This table contains band gap and electron affinity of 10 films that contain tellurium, computed at the rSCAN level with VASP 6.6.1. The crystal structures had been relaxed beforehand with PBE.

```
crystal            crystal structure    film  band gap (eV)  electron affinity (eV)
GeSnTeS(010)                      Cm   8.4 Å          0.995                   3.977
Sb2Te2Se(010)                     Pm  10.5 Å          0.354                   4.696
KInTe2(101)                   I4/mcm  11.4 Å          1.542                   3.533
TlMo3Te3(0001)                P6_3/m   9.2 Å          0.191                   4.443
RuTeSe(100)                   Pmn2_1   9.9 Å          0.174                   4.931
Ge2SnTe2Se(11-20)               P3m1   4.2 Å          0.972                   4.017
MgTe(110)                zinc blende  16.1 Å          2.929                   3.235
MgHg2Te2Se(100)                I-4m2   6.9 Å          1.034                   4.435
HgCdTe2(11-20)                   R3m   4.7 Å          1.830                   3.680
Ba2Te3(110)                   I4_1md   9.4 Å          1.145                   3.465
```

The electron affinity is largest for RuTeSe(100) and smallest for MgTe(110), with values of 4.931 eV and 3.235 eV respectively. Where the band gap is larger, the electron affinity is usually smaller. Not all crystals follow this pattern. For HgCdTe2(11-20), the band gap is 1.830 eV and thus larger than the 1.145 eV of Ba2Te3(110), while the electron affinity of HgCdTe2(11-20) (3.680 eV) is larger than that of Ba2Te3(110) (3.465 eV).